**Table of shear modulus, minimum optical phonon frequency, formation energy and elastic constant C33 for crystals that contain gallium**

The values below were calculated, not measured. They cover shear modulus, minimum optical phonon frequency, formation energy and elastic constant C33 for 10 crystals that contain gallium and were obtained with PBEsol in GPAW.

| crystal | structure | shear modulus (GPa) | min. optical phonon at Γ (cm⁻¹) | formation energy (eV/atom) | C33 (GPa) |
|---|---|---|---|---|---|
| MgGa2Se4 | I-42m | 18.2 | 76.61 | -0.749 | 46.58 |
| GaInTl2Se4 | I-42m | 15.2 | 19.62 | -0.509 | 84.15 |
| Ga5Sb4As | I-4 | 32.8 | 67.32 | -0.163 | 87.60 |
| GaIn2Sb3 | P3m1 | 23.2 | 30.48 | -0.086 | 88.51 |
| Ga2CdSnAs4 | I-42m | 31.1 | 53.94 | -0.184 | 90.70 |
| Al2GaAs3 | I-4m2 | 40.1 | 76.90 | -0.389 | 107.65 |
| Ga2BiAs | P3m1 | 25.9 | 31.40 | -0.065 | 113.56 |
| Al3Ga3SbAs5 | P3m1 | 37.0 | 36.08 | -0.321 | 131.42 |
| Ga6SbAs5 | P31m | 38.6 | 48.19 | -0.260 | 145.31 |
| Ti3GaC2 | P6_3/mmc | 135.2 | 77.37 | -0.880 | 313.64 |

Where the shear modulus was higher, the elastic constant C33 was mostly higher too. Against this tendency, Ga5Sb4As had a higher shear modulus than Ga2BiAs (32.8 GPa and 25.9 GPa) but a lower elastic constant C33 (87.60 GPa and 113.56 GPa). Likewise, Al2GaAs3 had a higher shear modulus than Al3Ga3SbAs5 (40.1 GPa against 37.0 GPa), while the elastic constant C33 of Al2GaAs3 (107.65 GPa) was lower than that of Al3Ga3SbAs5 (131.42 GPa). The highest shear modulus was found for Ti3GaC2, at 135.2 GPa. The lowest shear modulus was that of GaInTl2Se4, at 15.2 GPa.